For 12 films that contain tellurium, the band gap, electron affinity and ionisation energy given here were obtained from r2SCAN calculations carried out with the unnamed plane-wave code. The calculations start from structures that had already been relaxed with PBEsol.

| crystal | crystal structure | film | band gap (eV) | electron affinity (eV) | ionisation energy (eV) |
|---|---|---|---|---|---|
| GeTe2O6(010) | P2_1/c | 6.9 Å | 3.0 | 3.84 | 6.9 |
| ZnBe2CdTe3Se(010) | Cm | 8.2 Å | 2.6 | 3.21 | 5.8 |
| AlAuTe2(11-20) | P3m1 | 6.6 Å | 0.6 | 4.71 | 5.3 |
| ZnHg4Te4Se(11-20) | R3m | 9.0 Å | 1.0 | 4.18 | 5.2 |
| Sn3Te2S(10-10) | P-3m1 | 7.5 Å | 0.7 | 4.39 | 5.1 |
| LiTa2AgTe6(010) | C2/m | 7.3 Å | 0.2 | 4.87 | 5.0 |
| GeSn4Te2S3(010) | R3m | 4.2 Å | 1.3 | 3.63 | 5.0 |
| Ge4Sn2Te3Se3(010) | Cm | 6.3 Å | 0.6 | 4.17 | 4.8 |
| Mn2TeSe(11-20) | R3m | 8.5 Å | 0.4 | 4.42 | 4.8 |
| Sn2Pb3Te4Se(100) | I4mm | 8.9 Å | 0.6 | 3.98 | 4.6 |
| Sn3Te2Se(10-10) | P-3m1 | 15.1 Å | 0.2 | 4.05 | 4.3 |
| CuBiTeO(100) | P4/nmm | 8.0 Å | 0.2 | 3.62 | 3.9 |

There is a general tendency for the ionisation energy to be higher in crystals whose band gap is larger. The tendency does not hold for every pair. GeSn4Te2S3(010) has the larger band gap (1.3 eV against 0.6 eV for AlAuTe2(11-20)), yet its ionisation energy of 5.0 eV is lower than that of AlAuTe2(11-20), at 5.3 eV. For the 3 crystals that contain germanium, the mean ionisation energy comes to 5.6 eV, and for the others to 4.9 eV. The ionisation energy ranges from 3.9 eV for CuBiTeO(100) up to 6.9 eV for GeTe2O6(010).